Here we look at 7 crystals of three elements. Their minimum direct gaps, as listed below, are results of calculations with PW91, performed in VASP. These calculations start from crystal structures that had been relaxed with PBE. Only the mean atomic mass is not a calculated quantity here, as it follows from the formula.

```
crystal  structure  minimum direct gap (eV)  mean atomic mass (u)
MgSiN2      Pna2_1                     4.40                 20.10
HfGeO4      I4_1/a                     4.11                 52.52
SiGeO4        Cmmm                     2.72                 27.45
TaNO        P2_1/c                     2.17                 70.32
K2SnBr6     P2_1/c                     1.81                 75.15
TiWO5         I4mm                     0.72                 44.53
ZnCdTe2        R3m                     0.64                108.25
```

There is a general tendency for the mean atomic mass to be lower where the minimum direct gap is larger. The trend does not hold for TaNO and TiWO5. Although the minimum direct gap of TaNO is larger (2.17 eV compared with 0.72 eV), its mean atomic mass of 70.32 u is higher than the 44.53 u of TiWO5. Of the crystals in the table, MgSiN2 has the largest minimum direct gap, 4.40 eV, and ZnCdTe2 has the smallest, 0.64 eV.